The table below lists the elastic constant C12 and formation energy of 8 crystals of space group R3m, as calculated with LDA in CP2K.

```
crystal	C12 (GPa)	formation energy (eV/atom)
AlAsPN	122.58	-0.09
Mo2TeSe2S	47.46	-0.62
Ge5Sn2C	43.47	0.34
GaInS2	30.51	-0.67
Ge4TeSe3	27.77	-0.16
Ga2TeSe	22.64	-0.42
Al2TeSe	22.45	-0.51
In2TeSe	20.53	-0.39
```

Sorting the crystals by elastic constant C12 gives no recognizable order in the formation energy.